## Maximum zone-centre phonon frequencies without LO shift of crystals of space group Pmm2 that contain sulfur

Calculated values (PET-MAD-S 1.6, UPET 0.3.1) of the maximum zone-centre phonon frequencies without LO shift are listed for 10 crystals of space group Pmm2 that contain sulfur. Mean atomic mass: taken from the formula, not from the calculations.

| crystal | max. phonon at Γ, no LO shift (cm⁻¹) | mean atomic mass (u) |
|---|---|---|
| Pb4Te2SeS | 162.7 | 149.38 |
| CdPbSeS | 231.1 | 107.66 |
| ZnPbSeS | 248.5 | 95.90 |
| Hg4SeS3 | 264.9 | 122.19 |
| ZnGeSeS | 304.4 | 62.26 |
| Zn4SeS3 | 327.4 | 54.58 |
| Zr2CdPbS6 | 396.5 | 69.44 |
| CaZr2PbS6 | 412.3 | 62.21 |
| MgZr2PbS6 | 424.3 | 60.63 |
| AlCuSeS | 424.9 | 50.39 |

Range of the maximum zone-centre phonon frequency without LO shift: from 162.7 cm⁻¹ for Pb4Te2SeS to 424.9 cm⁻¹ for AlCuSeS. The maximum zone-centre phonon frequency without LO shift tends to be lower where the mean atomic mass is higher. Counterexample: CaZr2PbS6 and Zn4SeS3. Mean atomic mass: 62.21 u and 54.58 u. Maximum zone-centre phonon frequency without LO shift: 412.3 cm⁻¹ and 327.4 cm⁻¹. So CaZr2PbS6 has the higher mean atomic mass and yet the higher maximum zone-centre phonon frequency without LO shift. For the 7 crystals that contain selenium, the maximum zone-centre phonon frequency without LO shift averages 280.6 cm⁻¹. For the remaining crystals it averages 411.0 cm⁻¹. The mean atomic mass of ZnGeSeS, 62.26 u, is close to that of CaZr2PbS6, 62.21 u. Their maximum zone-centre phonon frequencies without LO shift, 304.4 cm⁻¹ and 412.3 cm⁻¹, are not.